Transverse speed of sound, longitudinal speed of sound and minimum optical phonon frequency for a set of crystals that contain gallium

The table below lists the transverse speed of sound, longitudinal speed of sound and minimum optical phonon frequency of 18 crystals that contain gallium, all calculated with LDA in CP2K.

```json
[
  {"crystal": "Ga4TeSeS2", "structure": "Pm", "transverse speed of sound (km/s)": 1.505, "longitudinal speed of sound (km/s)": 3.0, "min. optical phonon at Γ (cm⁻¹)": 47.46},
  {"crystal": "GaIn3BiAs3", "structure": "Amm2", "transverse speed of sound (km/s)": 1.918, "longitudinal speed of sound (km/s)": 3.7, "min. optical phonon at Γ (cm⁻¹)": 21.50},
  {"crystal": "GaInSe2", "structure": "P4/mmm", "transverse speed of sound (km/s)": 2.011, "longitudinal speed of sound (km/s)": 4.0, "min. optical phonon at Γ (cm⁻¹)": 51.97},
  {"crystal": "AlGaIn2Sb3As", "structure": "Amm2", "transverse speed of sound (km/s)": 2.261, "longitudinal speed of sound (km/s)": 4.1, "min. optical phonon at Γ (cm⁻¹)": 34.43},
  {"crystal": "AlGa2InSb4", "structure": "Pm", "transverse speed of sound (km/s)": 2.363, "longitudinal speed of sound (km/s)": 4.2, "min. optical phonon at Γ (cm⁻¹)": 42.05},
  {"crystal": "Al2GaInSb4", "structure": "Cm", "transverse speed of sound (km/s)": 2.417, "longitudinal speed of sound (km/s)": 4.3, "min. optical phonon at Γ (cm⁻¹)": 39.11},
  {"crystal": "Al2GaBiAs2", "structure": "P3m1", "transverse speed of sound (km/s)": 2.545, "longitudinal speed of sound (km/s)": 4.5, "min. optical phonon at Γ (cm⁻¹)": 41.68},
  {"crystal": "GaInAsN", "structure": "Cm", "transverse speed of sound (km/s)": 2.247, "longitudinal speed of sound (km/s)": 4.5, "min. optical phonon at Γ (cm⁻¹)": 39.07},
  {"crystal": "Al2GaSb2As", "structure": "Imm2", "transverse speed of sound (km/s)": 2.758, "longitudinal speed of sound (km/s)": 4.8, "min. optical phonon at Γ (cm⁻¹)": 65.38},
  {"crystal": "GaAs", "structure": "wurtzite", "transverse speed of sound (km/s)": 2.896, "longitudinal speed of sound (km/s)": 5.0, "min. optical phonon at Γ (cm⁻¹)": 56.88},
  {"crystal": "Al2Ga2SbAs3", "structure": "Pm", "transverse speed of sound (km/s)": 2.941, "longitudinal speed of sound (km/s)": 5.1, "min. optical phonon at Γ (cm⁻¹)": 56.85},
  {"crystal": "Al3Ga3SbAs5", "structure": "P3m1", "transverse speed of sound (km/s)": 2.940, "longitudinal speed of sound (km/s)": 5.1, "min. optical phonon at Γ (cm⁻¹)": 36.37},
  {"crystal": "AlGa2As3", "structure": "P3m1", "transverse speed of sound (km/s)": 3.036, "longitudinal speed of sound (km/s)": 5.2, "min. optical phonon at Γ (cm⁻¹)": 56.03},
  {"crystal": "GaAlAs2", "structure": "P-4m2", "transverse speed of sound (km/s)": 3.100, "longitudinal speed of sound (km/s)": 5.4, "min. optical phonon at Γ (cm⁻¹)": 82.32},
  {"crystal": "AlGa2SbP2", "structure": "P3m1", "transverse speed of sound (km/s)": 3.102, "longitudinal speed of sound (km/s)": 5.5, "min. optical phonon at Γ (cm⁻¹)": 54.15},
  {"crystal": "Ga3InAsN3", "structure": "Cm", "transverse speed of sound (km/s)": 3.075, "longitudinal speed of sound (km/s)": 5.8, "min. optical phonon at Γ (cm⁻¹)": 74.50},
  {"crystal": "Sc2AlGaO6", "structure": "Cm", "transverse speed of sound (km/s)": 3.922, "longitudinal speed of sound (km/s)": 7.7, "min. optical phonon at Γ (cm⁻¹)": 51.19},
  {"crystal": "Al2GaInO6", "structure": "R3", "transverse speed of sound (km/s)": 4.278, "longitudinal speed of sound (km/s)": 7.9, "min. optical phonon at Γ (cm⁻¹)": 163.79}
]
```

As a general trend, a crystal with a higher longitudinal speed of sound tends to have a higher transverse speed of sound too. The trend does not hold for GaInAsN and AlGa2InSb4. Although the longitudinal speed of sound of GaInAsN is higher (4.5 km/s against 4.2 km/s), its transverse speed of sound of 2.247 km/s is lower than the 2.363 km/s of AlGa2InSb4.